## Calculated volume per atom and density of crystals that contain indium

I run MACE-MPA-0 calculations in MACE 0.3.16 for 8 crystals that contain indium, and the table shows the resulting volume per atom and density. Unlike the other columns, the mean atomic mass follows directly from the formula.

| crystal | volume per atom (Å³) | density (g/cm³) | mean atomic mass (u) |
|---|---|---|---|
| InAgGe2O6 (R-3) | 14.233 | 5.41 | 46 |
| YIn3O6 (Pc) | 13.205 | 6.66 | 53 |
| LiInGe (half-Heusler) | 21.527 | 5.00 | 65 |
| GaInAsN (Pc) | 19.410 | 5.85 | 68 |
| Ga2In2SbP3 (Cm) | 25.983 | 4.66 | 73 |
| In2AgAuO4 (P-6m2) | 15.569 | 7.98 | 75 |
| AlGaIn2As4 (Cm) | 26.473 | 4.91 | 78 |
| AlGaIn2Sb4 (Cm) | 32.913 | 5.13 | 102 |

AlGaIn2Sb4 has the largest volume per atom in the table, 32.913 Å³, and YIn3O6 the smallest, 13.205 Å³. As a rule, though not a strict one, a crystal with a larger volume per atom also has a higher mean atomic mass.

LiInGe and In2AgAuO4 go against this: LiInGe has the larger volume per atom (21.527 Å³ against 15.569 Å³), yet its mean atomic mass is lower, 65 u against 75 u. The mean volume per atom is 14.336 Å³ among the crystals that contain oxygen (there are 3) and 25.261 Å³ among the others.